# Computed elastic constant C44 and volume per atom of crystals of space group P-62m

The table below lists the elastic constant C44 and volume per atom of 7 crystals of space group P-62m, all calculated with SevenNet-0 in SevenNet.

| crystal | C44 (GPa) | volume per atom (Å³) |
|---|---|---|
| Hg2SnF6 | 20 | 17.003 |
| Zr3Co3Si2Ge | 75 | 15.191 |
| K5NaTe3 | 5 | 43.703 |
| YGaPb | 7 | 25.125 |
| TiReGe | 42 | 15.040 |
| CaAgAs | 22 | 21.950 |
| LaFeGe | 33 | 20.728 |

- The volume per atom is largest for K5NaTe3 and smallest for TiReGe, at 43.703 Å³ and 15.040 Å³ respectively.
- The volume per atom and the elastic constant C44 run roughly against each other in this table, in that a larger volume per atom usually comes with a lower elastic constant C44.
- This does not hold for Zr3Co3Si2Ge and TiReGe. The volume per atom of Zr3Co3Si2Ge is larger (15.191 Å³ against 15.040 Å³), but its elastic constant C44 of 75 GPa is higher than the 42 GPa of TiReGe.
- Zr3Co3Si2Ge and TiReGe have almost the same volume per atom (15.191 Å³ and 15.040 Å³), but their elastic constant C44 differs clearly: 75 GPa against 42 GPa.
- The 3 crystals that contain germanium have a mean volume per atom of 16.986 Å³, compared with 26.945 Å³ for the rest.